The table lists the elastic constant C12, longitudinal speed of sound and elastic constant C33 of 6 crystals that contain ruthenium, calculated with HSE06 in the unnamed plane-wave code. The formula alone determines the mean atomic mass given in the table.

| crystal | C12 (GPa) | longitudinal speed of sound (km/s) | mean atomic mass (u) | C33 (GPa) |
|---|---|---|---|---|
| NbRuGe (P-6m2) | 233.4 | 6.14 | 89 | 424.6 |
| RuMoGe (P-6m2) | 291.9 | 6.20 | 90 | 526.7 |
| AlRu3Mo2 (P4/mmm) | 169.1 | 6.63 | 87 | 384.3 |
| Al3Ni2Ru (P4/mmm) | 142.7 | 7.02 | 50 | 360.4 |
| Ta2AlRu3 (P4/mmm) | 205.2 | 5.60 | 115 | 417.4 |
| Al4Co2RhRu (I4/mmm) | 114.8 | 7.39 | 54 | 402.0 |

The highest elastic constant C12 in the table belongs to RuMoGe (291.9 GPa), the lowest to Al4Co2RhRu (114.8 GPa). On the whole, sorting by elastic constant C12 also sorts by elastic constant C33, with some departures. AlRu3Mo2 goes against this: its elastic constant C12 is higher than that of Al4Co2RhRu (169.1 GPa against 114.8 GPa), yet its elastic constant C33 is lower (384.3 GPa against 402.0 GPa).